Barium-doped crystals: maximum gap near the Fermi level, distance to the site's neighbours and change in volume per atom

Below are 10 barium-doped crystals. The columns give their maximum gap near the Fermi level, distance to the site's neighbours and change in volume per atom. These values come from PBEsol calculations in the unnamed code.

```
crystal    crystal structure                                                              defect  max. gap near the Fermi level (eV)  mean distance to neighbours (Å)  change in volume (%)
Y2ScGaN4                 R3m                                          Ba-doped, cell of 32 atoms                                0.55                             2.56                  3.07
LiLa2FeO6                R-3                                          Ba-doped, cell of 40 atoms                                0.59                             2.72                  0.98
Cs2SeBr6               Fm-3m                                          Ba-doped, cell of 36 atoms                                1.58                             3.58                 -3.80
Sr2ScBiO6                R-3                                          Ba-doped, cell of 40 atoms                                2.14                             2.61                  0.80
MgO2                    Pa-3                                          Ba-doped, cell of 48 atoms                                3.36                             2.53                  4.75
ZrO2                P4_2/nmc                                          Ba-doped, cell of 48 atoms                                3.73                             2.55                  3.72
SrMoO4                I4_1/a                                          Ba-doped, cell of 48 atoms                                3.74                             2.67                  1.73
YTaO4                   C2/c                                          Ba-doped, cell of 24 atoms                                3.91                             2.57                  5.88
K4BrCl3                 R-3m  Ba-doped, +1% biaxial strain in the (0001) plane, cell of 32 atoms                                4.25                             3.06                  2.28
HfSiO4              I4_1/amd                                          Ba-doped, cell of 48 atoms                                4.81                             2.47                  4.13
```

Crystals with a larger change in volume per atom mostly have a smaller distance to the site's neighbours. This is a tendency, not a strict rule. Compare Ba-doped K4BrCl3 with Ba-doped Sr2ScBiO6. The change in volume per atom is larger for Ba-doped K4BrCl3, at 2.28 % against 0.80 %. The distance to the site's neighbours of Ba-doped K4BrCl3, 3.06 Å, is nevertheless larger than that of Ba-doped Sr2ScBiO6, 2.61 Å. Compare also Ba-doped YTaO4 with Ba-doped ZrO2. The change in volume per atom is larger for Ba-doped YTaO4, at 5.88 % against 3.72 %. The distance to the site's neighbours does not follow. For Ba-doped YTaO4 it is 2.57 Å, and for Ba-doped ZrO2 it is 2.55 Å, so it is larger for Ba-doped YTaO4. The largest change in volume per atom belongs to Ba-doped YTaO4, with 5.88 %. The smallest belongs to Ba-doped Cs2SeBr6, with -3.80 %. Among the crystals here, 7 contain oxygen. For these, the change in volume per atom averages 3.14 %. For all others it averages 0.52 %.